Crystals that contain lead: minimum direct gap and formation energy

For 11 crystals that contain lead, the table gives the minimum direct gap and formation energy obtained from PBE+D3(BJ) calculations in Quantum ESPRESSO. The mean atomic mass is not a calculated result but follows from the formula.

```
crystal    structure  minimum direct gap (eV)  mean atomic mass (u)  formation energy (eV/atom)
ZnPbSe2        P-6m2                     0.20                   108                      -0.340
PbBi6Se10       R-3m                     0.20                   132                      -0.418
SnPbI6            R3                     0.68                   136                      -0.766
GePbBr6         P312                     1.18                    95                      -0.824
Hg2PbI6          R3m                     1.35                   152                      -0.657
ZnPbNCl         P3m1                     1.80                    81                      -0.209
Cd2PbI6          R3m                     2.20                   133                      -0.881
GePbCl6         P312                     2.26                    62                      -1.016
CdPbI4          P2/m                     2.51                   138                      -0.904
MgPb3I8         P2/m                     2.55                   138                      -1.039
SiPbCl6         P312                     3.59                    56                      -1.162
```

Taken over the whole table, a lower formation energy is mostly found together with a larger minimum direct gap. Compare ZnPbNCl and SnPbI6. Although the minimum direct gap of ZnPbNCl is larger (1.80 eV against 0.68 eV), its formation energy (-0.209 eV/atom) is higher than the -0.766 eV/atom of SnPbI6. On average, the minimum direct gap is 2.55 eV for the 3 crystals that contain chlorine and 1.36 eV for the rest.